This page collects the distance to the site's neighbours and change in volume per atom of 14 aluminium-doped crystals, as calculated with rev-vdW-DF2 in CP2K 2026.2.

```
crystal     crystal structure                      defect  mean distance to neighbours (Å)  change in volume (%)
Si2Ge3Sn               Pmn2_1  Al-doped, cell of 24 atoms                           2.4861                  0.71
SiGe4                    R-3m  Al-doped, cell of 30 atoms                           2.4676                  0.12
TiSnSe2S2                P2/m  Al-doped, cell of 24 atoms                           2.4976                 -3.11
Pt3Pb              Cu3Au type  Al-doped, cell of 32 atoms                           2.7972                 -1.77
CdGeAs2                 I-42d  Al-doped, cell of 40 atoms                           2.4750                 -0.19
Pb2Bi2Te5               P-3m1  Al-doped, cell of 36 atoms                           2.6582                 -0.62
TiS2                CdI2 type  Al-doped, cell of 27 atoms                           2.4107                 -0.21
ZnCu2GeTe4                I-4  Al-doped, cell of 40 atoms                           2.6719                  0.45
Cd5HgSe5S                  R3  Al-doped, cell of 24 atoms                           2.4256                 -0.67
Si3Ge5Sn2                  C2  Al-doped, cell of 30 atoms                           2.4940                  0.85
HgSe              zinc blende  Al-doped, cell of 32 atoms                           2.4565                 -0.76
Ge5Sn3                     R3  Al-doped, cell of 32 atoms                           2.5943                  0.37
HfTiSe4                 P-3m1  Al-doped, cell of 24 atoms                           2.5936                 -1.63
SnSb2Te4                 R-3m  Al-doped, cell of 28 atoms                           2.9908                 -2.04
```

Of all the entries, Al-doped Si3Ge5Sn2 comes out with the largest change in volume per atom (0.85 %) and Al-doped TiSnSe2S2 with the smallest change in volume per atom (-3.11 %). Across these crystals, the distance to the site's neighbours and the change in volume per atom do not appear to be related in any obvious way. Al-doped TiSnSe2S2 and Al-doped CdGeAs2 have almost the same distance to the site's neighbours (2.4976 Å and 2.4750 Å), but their change in volume per atom differs clearly: -3.11 % against -0.19 %.